## Point defects in crystals that contain silicon: defect formation energy and density of states near the Fermi level

Using GPAW and PBEsol, I worked out the defect formation energy and density of states near the Fermi level of 12 point defects in crystals that contain silicon. The results are gathered in the table.

```
crystal     crystal structure                                                defect  defect formation energy (eV)  DOS within 0.4 eV of the Fermi level (states/eV per atom)
Si5Ge6C                  P3m1     Ge-on-Si antisite (site 5 of 5), cell of 36 atoms                           0.1                                                      0.094
Si5C                     Imm2      C-on-Si antisite (next to 2 C), cell of 30 atoms                           2.5                                                      0.110
MoSi2                  I4/mmm                          Mo vacancy, cell of 26 atoms                           4.0                                                      0.143
SiGe2Sn                  P3m1  Ge vacancy (next to 3 Ge and 1 Sn), cell of 35 atoms                           2.1                                                      0.183
Si7C                       Cm            Si vacancy (site 3 of 7), cell of 31 atoms                           2.5                                                      0.199
Si2GeC3                    Cm            Si vacancy (site 1 of 4), cell of 35 atoms                           1.5                                                      0.225
CoNiSi4                P4/mmm                          Co vacancy, cell of 23 atoms                           3.2                                                      0.228
CoNi3Si8                 Pmmm           Si vacancy (next to 4 Ni), cell of 23 atoms                           1.6                                                      0.259
MoSiGe                   I4mm                   Si-on-Mo antisite, cell of 27 atoms                           4.5                                                      0.296
SiPb3C2                     –                   Si vacancy, sheet, cell of 23 atoms                           2.2                                                      0.363
Hf2TiNiSi8                 Pm                     Hf interstitial, cell of 25 atoms                           2.5                                                      0.385
Ti5Si3C              P6_3/mcm                    C-on-Si antisite, cell of 36 atoms                           2.2                                                      0.550
```

If I sort the table by density of states near the Fermi level, the C-on-Si antisite in Ti5Si3C comes out on top at 0.550 states/eV per atom and the Ge-on-Si antisite in Si5Ge6C at the bottom at 0.094 states/eV per atom. I looked for a link between the density of states near the Fermi level and the defect formation energy in these crystals and did not find a clear one.